**Calculated maximum shift of a host atom, defect formation energy and outward shift of the neighbours of point defects in crystals that contain phosphorus**

Listed here are 11 point defects in crystals that contain phosphorus together with their maximum shift of a host atom, defect formation energy and outward shift of the neighbours, each calculated with SevenNet-0 in SevenNet.

| crystal | crystal structure | defect | max. shift of a host atom (Å) | defect formation energy (eV) | mean outward shift of neighbours (Å) |
|---|---|---|---|---|---|
| TaNbP2 | Imm2 | Nb-on-P antisite (next to 2 Nb and 4 Ta), cell of 36 atoms | 0.261 | 3.84 | 0.12 |
| Al3AsP2 | P3m1 | P vacancy (site 1 of 2), cell of 23 atoms | 0.807 | 3.78 | -0.31 |
| AlGa2P3 | I-4m2 | Al vacancy, cell of 29 atoms | 0.298 | 3.41 | -0.30 |
| AlInP2 | R3m | P vacancy (next to 3 Al and 1 In), cell of 27 atoms | 1.402 | 2.91 | -0.23 |
| TaNb6P7 | P-6m2 | P vacancy (site 1 of 4), cell of 41 atoms | 0.044 | 2.83 | 0.00 |
| In3AsP2 | Imm2 | As vacancy, cell of 29 atoms | 0.485 | 1.75 | -0.43 |
| Si2P2S | Cmc2_1 | P vacancy, cell of 29 atoms | 0.384 | 1.54 | -0.30 |
| Al4In2As3P3 | Cm | P-on-Al antisite (site 3 of 4), cell of 36 atoms | 0.094 | 1.53 | -0.06 |
| In2AsP | P-4m2 | P-on-In antisite, cell of 32 atoms | 0.249 | 1.12 | -0.22 |
| GaBP2 | R3m | Ga vacancy, +1% biaxial strain in the (0001) plane, cell of 27 atoms | 0.396 | 1.09 | -0.27 |
| GaAlP2 | I-42d | Ga-on-Al antisite, cell of 32 atoms | 0.013 | 0.47 | 0.01 |

The P vacancy in AlInP2 shows the largest maximum shift of a host atom, 1.402 Å, whereas the Ga-on-Al antisite in GaAlP2 shows the smallest, 0.013 Å. There is a general tendency for the outward shift of the neighbours to be smaller in crystals whose maximum shift of a host atom is larger. The P vacancy in AlInP2 and the Al vacancy in AlGa2P3 run against this tendency. The P vacancy in AlInP2 has the larger maximum shift of a host atom of the two (1.402 Å against 0.298 Å), yet its outward shift of the neighbours is larger (-0.23 Å against -0.30 Å).

For the defect energies, the defects are neutral and atoms are exchanged with the pure elements.